Here is a table of 12 sheets that contain chlorine with their electron affinity and ionisation energy, all calculated with r2SCAN+rVV10 in VASP. All structures used here come from an earlier relaxation with PBE+D3(BJ).

```
crystal            form  electron affinity (eV)  ionisation energy (eV)
TiCl3          2 layers                    5.29                     5.6
VClO       single layer                    5.43                     5.6
CuCl           4 layers                    3.43                     6.0
VCl3           2 layers                    6.00                     6.6
ZrHfN2Cl2      2 layers                    4.56                     6.8
LiBiCl4    single layer                    4.46                     7.8
InClO          2 layers                    4.95                     8.0
ZnCl2          2 layers                    3.11                     8.2
AlCl3          2 layers                    2.17                     8.2
CdCl2      single layer                    3.76                     8.4
ScCl3          4 layers                    4.25                     8.4
MgCl2          2 layers                    1.82                     8.6
```

In most cases, a crystal whose electron affinity is larger has an ionisation energy that is lower. InClO and CuCl are a case where the trend breaks. Although InClO has the larger electron affinity, at 4.95 eV versus 3.43 eV, its ionisation energy is higher, at 8.0 eV versus 6.0 eV. Likewise, VCl3 has a larger electron affinity than TiCl3 (6.00 eV and 5.29 eV), while the ionisation energy of VCl3, 6.6 eV, is higher than the 5.6 eV found for TiCl3.